The maximum atomic spin moment, volume per atom and formation energy shown below were not measured but calculated, with PBE+U in VASP, for 21 crystals of space group P6_3mc. We should keep in mind that the mean atomic mass is fixed by the formula and is therefore not a calculated result.

| crystal | mean atomic mass (u) | max. spin moment of an atom (μB) | volume per atom (Å³) | formation energy (eV/atom) |
|---|---|---|---|---|
| Eu8Al3Co | 113 | 6.83 | 32.66 | -0.02 |
| Gd8Mg3Co | 116 | 7.15 | 28.91 | -0.02 |
| MnTl6O4 | 122 | 4.51 | 28.54 | -0.94 |
| Li4Eu4GaSn3 | 88 | 6.77 | 27.20 | -0.45 |
| Li4EuLu3Sn4 | 98 | 6.74 | 23.30 | -0.56 |
| Rb6NiO4 | 58 | 1.78 | 22.47 | -1.16 |
| Na3Tl3CoO4 | 73 | 2.59 | 17.61 | -0.99 |
| RbKCrF6 | 32 | 2.00 | 16.82 | -2.97 |
| La4MnO7 | 60 | 4.50 | 16.25 | -3.40 |
| RbCrS2O6 | 30 | 2.96 | 16.16 | -1.97 |
| CoAg6O4 | 70 | 2.60 | 14.39 | -0.34 |
| RbFe4SbO7 | 42 | 3.74 | 13.82 | -1.62 |
| Ba3Cr2SnO9 | 52 | 2.86 | 13.82 | -2.55 |
| Sr3FeRe2O9 | 56 | 3.75 | 13.10 | -2.49 |
| MgMnRu3O8 | 39 | 4.52 | 11.78 | -1.75 |
| Mn4InO8 | 36 | 4.53 | 11.74 | -1.91 |
| Na2Cr3SnO8 | 32 | 2.81 | 11.71 | -2.10 |
| ScMn4O8 | 30 | 4.51 | 11.40 | -2.30 |
| ScMn3CuO8 | 31 | 3.35 | 10.99 | -2.12 |
| Ni3Cu2SbO8 | 39 | 1.67 | 10.84 | -1.25 |
| Li2Ni3MoO8 | 30 | 1.51 | 10.18 | -1.62 |

As a rule of thumb for this table, a higher formation energy mostly comes with a higher mean atomic mass, even if not every pair of crystals follows it. The comparison of Li2Ni3MoO8 with La4MnO7 goes against the trend. Although Li2Ni3MoO8 has the higher formation energy of the two, -1.62 eV/atom rather than -3.40 eV/atom, its mean atomic mass is lower: 30 u against 60 u. The mean formation energy is -0.34 eV/atom for the 4 crystals that contain cobalt and -1.83 eV/atom for the crystals that remain.